### Table of effective electron masses for crystals of space group Cm

The data cover 19 crystals of space group Cm. Their effective electron masses were computed in VASP at the PBE+D3(BJ) level. The mean atomic mass follows directly from the formula of each crystal.

```
crystal        electron mass (mₑ)  mean atomic mass (u)
Bi3SbTe3Se2S                 0.17                   132
Bi2Sb2TeSe2S3                0.17                   104
Ga3In3Te2Se4                 0.08                    94
In4Se3S                      0.09                    91
Ga5In3TeSe7                  0.09                    86
Ga3TeSe2                     0.10                    82
Ga2In2Se3S                   0.11                    80
Ga6Te2Se3S                   0.14                    79
W2MoSeS5                     0.66                    78
HfSn2Se2S4                   0.76                    78
ZnBe2CdTe2Se2                0.16                    76
NbBr2Cl2                     1.71                    65
Sn5SeS9                      0.37                    64
As4P3Br3                     0.28                    63
Si3Ge3As2P4                  0.31                    48
MgZn2Si3N6                   0.25                    27
AsPN2F4                      0.93                    26
GaB5P2N4                     0.84                    20
Al2GaB3N6                    0.58                    20
```

The effective electron mass mostly falls as the mean atomic mass rises. Crystals with a higher mean atomic mass usually show a smaller effective electron mass. HfSn2Se2S4 and MgZn2Si3N6 form an exception. The mean atomic mass of HfSn2Se2S4 is 78 u, against 27 u for MgZn2Si3N6. The effective electron mass of HfSn2Se2S4 is 0.76 mₑ, which is larger than the 0.25 mₑ of MgZn2Si3N6. NbBr2Cl2 and Sn5SeS9 have nearly the same mean atomic mass, at 65 u and 64 u. Their values of the effective electron mass differ clearly, at 1.71 mₑ and 0.37 mₑ.

Some crystals in this list exist only on paper. The calculations do not show whether they can be made.